Each row is one of 10 gallium-doped crystals that contain molybdenum. The columns hold density of states near the Fermi level and substitution energy. The values come from PBE calculations run in VASP.

| crystal | crystal structure | defect | DOS within 0.4 eV of the Fermi level (states/eV per atom) | substitution energy (eV) |
|---|---|---|---|---|
| W2MoSi4Ge2 | Cm | Ga-doped, cell of 27 atoms | 0.20 | -0.1 |
| WMoSi3Ge | P4mm | Ga-doped, cell of 24 atoms | 0.20 | -0.1 |
| MoGe2 | I4/mmm | Ga-doped, cell of 27 atoms | 0.28 | -0.1 |
| NbAl10Mo | R-3 | Ga-doped, cell of 48 atoms | 0.23 | 0.3 |
| TaPt4MoSi6 | Pm | Ga-doped, cell of 24 atoms | 0.26 | 0.3 |
| AlMo3 | Pm-3n | Ga-doped, cell of 32 atoms | 0.45 | 0.3 |
| WMo3Si4Ge4 | P4mm | Ga-doped, cell of 24 atoms | 0.23 | 0.5 |
| W3MoSi8 | Cmmm | Ga-doped, cell of 36 atoms | 0.16 | 0.6 |
| Mo3Si | Fm-3m | Ga-doped, cell of 32 atoms | 0.76 | 0.7 |
| LiInMo3O8 | P3m1 | Ga-doped, cell of 26 atoms | 0.09 | 1.8 |

The density of states near the Fermi level ranges from 0.09 states/eV per atom for Ga-doped LiInMo3O8 to 0.76 states/eV per atom for Ga-doped Mo3Si. Sorting by substitution energy gives no clear order in density of states near the Fermi level. All defects are neutral. Their energies refer to atoms exchanged with the pure elements.